**Calculated longitudinal speed of sound, bulk modulus and lattice parameter a for crystals of space group I-4 that contain nitrogen**

What follows is a table of 11 crystals of space group I-4 that contain nitrogen, each given with its longitudinal speed of sound, bulk modulus and lattice parameter a. None of these figures was measured: they come from calculations with GFN1-xTB, carried out in tblite 0.8.0.

| crystal | longitudinal speed of sound (km/s) | bulk modulus (GPa) | a (Å) |
|---|---|---|---|
| Si5CN8 | 10.89 | 241 | 6.5068 |
| TiSi4GeN8 | 8.61 | 182 | 6.6565 |
| ZrSi5N8 | 8.60 | 194 | 6.7661 |
| Si5SnN8 | 8.32 | 182 | 6.7062 |
| ZrSi4GeN8 | 7.75 | 178 | 6.8267 |
| Si5PbN8 | 7.75 | 179 | 6.7768 |
| HfSi5N8 | 7.74 | 189 | 6.7542 |
| Si4GePbN8 | 7.18 | 161 | 6.8128 |
| HfSi4GeN8 | 7.13 | 172 | 6.8142 |
| Al4As2PN | 5.99 | 74 | 5.3372 |
| In4As2PN | 3.88 | 60 | 5.8176 |

The highest bulk modulus in the table belongs to Si5CN8 (241 GPa), the lowest to In4As2PN (60 GPa). Read row by row, the table suggests that the longitudinal speed of sound mostly follows the bulk modulus upward.

One departure from the rule concerns HfSi5N8 and TiSi4GeN8. Although HfSi5N8 has the higher bulk modulus (189 GPa, compared with 182 GPa), its longitudinal speed of sound of 7.74 km/s is lower than the 8.61 km/s of TiSi4GeN8. The bulk modulus decreases without interruption in the series TiSi4GeN8 182 GPa, ZrSi4GeN8 178 GPa, HfSi4GeN8 172 GPa, in which one element descends through its group.